Band gaps of crystals that contain oxygen

We begin with a table of 11 crystals that contain oxygen and their band gaps. The values come from calculations with PBEsol, carried out in Quantum ESPRESSO. Before these calculations, the structures had been relaxed with another method, PBE. Unlike the other columns, the mean atomic mass does not come from the calculations but from the formula of each crystal.

| crystal | mean atomic mass (u) | band gap (eV) |
|---|---|---|
| LaAl2FeO6 (P4/mmm) | 34 | 0.000 |
| MoO3 (P6/mmm) | 36 | 0.000 |
| HfWO4 (Pc) | 71 | 0.000 |
| TaSbO5 (Pm) | 55 | 0.974 |
| TiO2 (fluorite) | 27 | 1.065 |
| Ba3Ti2PbO9 (Amm2) | 57 | 1.193 |
| LaTi2AgO6 (P4/mmm) | 44 | 1.819 |
| SrZr3Pb2O9 (P4/mmm) | 61 | 2.585 |
| Sc2CdO4 (spinel) | 38 | 2.647 |
| BaSrZr2O6 (Imm2) | 50 | 3.403 |
| HfSiO4 (Pmma) | 45 | 4.302 |

Knowing the mean atomic mass of a crystal here tells us little about its band gap.